Net spin moment per atom and band gap across a set of crystals of space group P-6m2

Calculations with LDA in CP2K provide the net spin moment per atom and band gap of the 8 crystals of space group P-6m2 gathered in the table below. Before these calculations were made, the structures had been relaxed with a different method, PBE.

| crystal | net moment per atom (μB) | band gap (eV) |
|---|---|---|
| Mn2AsCl | 0.0 | 0.66 |
| Mn2PCl | 0.0 | 0.52 |
| Mn2SbCl | 0.0 | 0.45 |
| Mn2BiCl | 0.0 | 0.18 |
| Mn4Bi3As | 1.8 | 0.00 |
| Mn2BiSb | 1.7 | 0.00 |
| GaFe6Bi | 1.9 | 0.00 |
| Sc2Ni2Br3N3 | 0.1 | 0.00 |

A tendency can be seen between the two properties, in that a larger band gap usually comes with a smaller net spin moment per atom. A mean band gap of 0.45 eV is found for the 4 crystals that contain chlorine, and of 0.00 eV for the rest.